**Density and volume per atom across crystals that contain vanadium**

For 7 crystals that contain vanadium, the table gives density and volume per atom. Everything in it was computed with PET-MAD-S 1.6 in UPET. The mean atomic mass is taken from the formula, not from any of the calculations.

| crystal | density (g/cm³) | mean atomic mass (u) | volume per atom (Å³) |
|---|---|---|---|
| V6GaSi (Pm-3) | 6.373 | 50.43 | 13.14 |
| Ta4V3C7 (R-3m) | 11.168 | 68.62 | 10.20 |
| Zr2VCN2 (P3m1) | 6.728 | 45.57 | 11.25 |
| TaVO5 (P-1) | 6.651 | 44.56 | 11.12 |
| VFeSb (half-Heusler) | 7.984 | 76.18 | 15.85 |
| TaV (Cmmm) | 12.064 | 115.95 | 15.96 |
| V2W (cubic Laves) | 11.311 | 95.24 | 13.98 |

TaV has the highest density in the table (12.064 g/cm³), and V6GaSi has the lowest density (6.373 g/cm³). Going up in mean atomic mass, the density mostly goes up as well: a higher mean atomic mass tends to come with a higher density. It doesn't hold for V6GaSi and Zr2VCN2. With 50.43 u against 45.57 u, V6GaSi has the higher mean atomic mass of the two, yet its density (6.373 g/cm³) is lower than that of Zr2VCN2 (6.728 g/cm³). Why is V6GaSi less dense when its atoms are heavier? They take up more room, 13.14 Å³ per atom versus 11.25 Å³ for Zr2VCN2, and with density being mean atomic mass divided by volume per atom, that's the whole story.